### Longitudinal speed of sound and Debye temperature: results for crystals that contain germanium

We ran MACE-MPA-0 calculations in MACE for 19 crystals that contain germanium. The table shows the resulting longitudinal speed of sound and Debye temperature. Unlike the other columns, the mean atomic mass follows directly from the formula.

| crystal | longitudinal speed of sound (km/s) | elastic Debye temperature (K) | mean atomic mass (u) |
|---|---|---|---|
| Ge5Sn4Pb (R3m) | 3.263 | 172 | 105 |
| LaGe3 (Cu3Au type) | 4.190 | 267 | 89 |
| Cu4Hg2GePbSe2S6 (Cm) | 3.621 | 199 | 80 |
| GeSn3C2 (P3m1) | 4.207 | 232 | 75 |
| YMn6Ge4Sn2 (P-6m2) | 4.848 | 395 | 73 |
| TiTaSi2Ge2 (F222) | 6.464 | 516 | 72 |
| MoSiGe (P4mm) | 7.114 | 586 | 66 |
| NdMn6Si3Ge3 (P3m1) | 5.751 | 467 | 60 |
| Ti3V2Ge3 (P6_3/mcm) | 6.371 | 454 | 58 |
| NaAg3Ge2S6 (P1) | 3.724 | 192 | 57 |
| CoNiSiGe (Pmc2_1) | 5.870 | 434 | 55 |
| Rb8SiGeO8 (P1) | 3.274 | 161 | 51 |
| La2SiGeO7 (Cm) | 5.530 | 344 | 45 |
| GeSnO4 (Cmmm) | 7.182 | 598 | 43 |
| SiGeSn2O8 (Pmmn) | 7.339 | 611 | 39 |
| ScInGe2O7 (C2) | 6.485 | 458 | 38 |
| Mg2Zn2Ge3SnO12 (R3) | 6.653 | 530 | 35 |
| ZrTi2NbGe4O16 (I222) | 7.054 | 499 | 34 |
| Mg2SiGeO6 (C2/m) | 7.940 | 665 | 25 |

A higher Debye temperature tends to go with a higher longitudinal speed of sound. Compare NdMn6Si3Ge3 and Ti3V2Ge3. NdMn6Si3Ge3 has a higher Debye temperature (467 K, against 454 K for Ti3V2Ge3), but a lower longitudinal speed of sound (5.751 km/s, against 6.371 km/s).